**Calculated surface energy, density of states near the Fermi level and work function of films that contain nitrogen**

Below are the surface energy, density of states near the Fermi level and work function of 14 films that contain nitrogen. They were calculated with PBEsol. The program was Quantum ESPRESSO 7.5.

| crystal | crystal structure | film | surface energy (J/m²) | DOS within 0.2 eV of the Fermi level (states/eV per atom) | work function (eV) |
|---|---|---|---|---|---|
| Cd2NF(11-20) | R-3m | 3.5 Å | 0.877 | 0.35 | 4.595 |
| Ti2CN(100) | Pmmn | 6.0 Å | 3.513 | 0.57 | 3.746 |
| Ti3NbCN3(010) | Cm | 4.5 Å | 3.208 | 0.49 | 3.625 |
| Nb2CN(001) | Pmmn | 18.8 Å | 2.191 | 0.42 | 3.551 |
| Ti2AlN(11-20) | P6_3/mmc | 7.4 Å | 2.505 | 0.64 | 3.380 |
| Nb5CN4(110) | I4/m | 19.7 Å | 1.812 | 0.40 | 3.304 |
| HfTiN(100) | Pmn2_1 | 6.2 Å | 2.688 | 0.99 | 3.291 |
| Hf3C2N(001) | I4/mmm | 13.7 Å | 2.026 | 0.16 | 3.288 |
| ZrN(110) | rock salt | 11.3 Å | 2.899 | 0.40 | 2.852 |
| Zr3Hf2N5(010) | Immm | 4.5 Å | 1.678 | 0.48 | 2.852 |
| ZrTi2N3(100) | C2/m | 19.6 Å | 1.286 | 0.38 | 2.561 |
| ZrHfTi2N4(100) | I4/mmm | 11.0 Å | 1.500 | 0.40 | 2.482 |
| ZrHf2Ti2N5(110) | I4/mmm | 6.6 Å | 1.549 | 0.39 | 2.467 |
| ZrHf4N5(010) | Immm | 9.0 Å | 1.757 | 0.42 | 2.274 |

Among these crystals, the density of states near the Fermi level is highest for HfTiN(100) (0.99 states/eV per atom). It is lowest for Hf3C2N(001) (0.16 states/eV per atom). Where the surface energy is higher, the density of states near the Fermi level is usually higher too. Compare Hf3C2N(001) with ZrHfTi2N4(100). The surface energy is higher for Hf3C2N(001) (2.026 J/m² against 1.500 J/m²). The density of states near the Fermi level is lower for Hf3C2N(001) (0.16 states/eV per atom against 0.40 states/eV per atom). This runs against the tendency.